# The formation energies of crystals that contain calcium

This table gives the formation energies of 15 crystals that contain calcium. The figures were calculated, using PBEsol within GPAW 26.7.0. Bear in mind that the mean atomic mass is a property of the formula alone and not an output of the calculations.

| crystal | formation energy (eV/atom) | mean atomic mass (u) |
|---|---|---|
| CaLi2 (P6_3/mmc) | −0.020 | 18.0 |
| CaSc2Ge2 (P4mm) | −0.412 | 55.0 |
| Ca2NbSbTe6 (P-3m1) | −0.418 | 106.0 |
| Ca3Ag3As2P (P3) | −0.796 | 69.4 |
| CaRu2AsP (I4mm) | −0.807 | 69.6 |
| CaCuSeO (Pmmm) | −1.024 | 49.6 |
| Sr2CaReS6 (I4/m) | −1.230 | 59.4 |
| Ca2Hf2SnCl5 (Immm) | −1.421 | 73.3 |
| CaCo2SnO6 (R32) | −1.521 | 37.3 |
| Ca2AgBiO4 (Pmc2_1) | −1.722 | 57.6 |
| Ca2TeSe (P4mm) | −1.807 | 71.7 |
| CaAl2GeO6 (Fm-3m) | −2.121 | 26.3 |
| CaTi2PbO6 (I-42m) | −2.770 | 43.9 |
| Ca2Hf4ZnSnO12 (Immm) | −2.970 | 58.5 |
| SrCaHf2O6 (Fm-3m) | −3.304 | 58.1 |

The highest formation energy in the table belongs to CaLi2, at −0.020 eV/atom, and the lowest to SrCaHf2O6, at −3.304 eV/atom. In this table there is no clear relation between the formation energy and the mean atomic mass.